For 14 crystals of the WC type, we calculated the formation energy, density of states near the Fermi level and lattice parameter a with PBEsol, using SIESTA. The results are collected in the table.

| crystal | formation energy (eV/atom) | DOS within 0.2 eV of the Fermi level (states/eV per atom) | a (Å) |
|---|---|---|---|
| YTe | -1.38 | 1.3 | 4.043 |
| LuTe | -1.15 | 1.0 | 3.951 |
| ZnPb | 0.32 | 0.4 | 3.557 |
| AlP | -0.17 | 0.3 | 3.544 |
| MgPb | -0.05 | 0.5 | 3.438 |
| TaAs | -0.55 | 0.1 | 3.382 |
| AgSn | 0.09 | 0.3 | 3.291 |
| InAg | 0.01 | 0.3 | 3.162 |
| SiSb | 0.55 | 0.5 | 3.135 |
| NbN | -1.56 | 0.1 | 2.941 |
| TaN | -1.58 | 0.0 | 2.927 |
| AuPt | 0.07 | 0.5 | 2.796 |
| FePt | -0.10 | 0.8 | 2.692 |
| NiPt | 0.00 | 1.7 | 2.679 |

If you sort the crystals by lattice parameter a, the formation energy column shows no clear pattern. With 4.043 Å, the lattice parameter a of YTe is the largest in this table. The lattice parameter a of NiPt, 2.679 Å, is the smallest. The 3 crystals that contain platinum have a mean lattice parameter a of 2.722 Å, the others one of 3.397 Å.